## Formation energy, volume per atom, density and minimum direct gap across a set of crystals of space group Cm

The table below lists the calculated formation energy, volume per atom, density and minimum direct gap of 13 crystals of space group Cm, obtained with PBEsol in VASP.

| crystal | formation energy (eV/atom) | volume per atom (Å³) | density (g/cm³) | minimum direct gap (eV) |
|---|---|---|---|---|
| KLiMoO4 | −2.0971 | 16.78 | 2.9 | 4.07 |
| MgAl4SnN6 | −1.1499 | 11.49 | 4.0 | 2.35 |
| Al3Ga3InN7 | −0.8829 | 11.48 | 5.2 | 1.77 |
| Na2CdSnSe3S | −0.6862 | 29.18 | 3.9 | 0.96 |
| Y2GaIn3N6 | −0.5867 | 15.46 | 6.0 | 1.05 |
| Cd6TeSe5 | −0.5212 | 29.19 | 5.7 | 0.31 |
| Al3Ga3InP7 | −0.4391 | 20.94 | 3.5 | 1.52 |
| GaInBN3 | −0.3973 | 10.37 | 6.3 | 1.25 |
| AlGa4As2P3 | −0.3939 | 21.14 | 4.3 | 1.42 |
| Al3SbAsP | −0.3421 | 23.96 | 3.6 | 0.77 |
| Al3Ga3InAs7 | −0.3403 | 23.52 | 4.7 | 0.78 |
| Ga4As3P | −0.3209 | 21.98 | 5.0 | 0.70 |
| Al2InBiP2 | −0.2131 | 25.27 | 4.8 | 0.45 |

Broadly, crystals with a larger volume per atom tend to have a smaller minimum direct gap. Not every crystal follows this pattern. Compare KLiMoO4 and GaInBN3, whose volume per atom values are 16.78 Å³ and 10.37 Å³, respectively. Although the volume per atom of KLiMoO4 is larger, its minimum direct gap (4.07 eV) is larger than that of GaInBN3 (1.25 eV). We see a further exception when comparing Na2CdSnSe3S with Ga4As3P. The volume per atom is larger for Na2CdSnSe3S than for Ga4As3P (29.18 Å³ and 21.98 Å³), whereas the minimum direct gap of Na2CdSnSe3S, 0.96 eV, is larger than the 0.70 eV of Ga4As3P. Among these crystals, KLiMoO4 has the largest minimum direct gap at 4.07 eV, while Cd6TeSe5 has the smallest at 0.31 eV.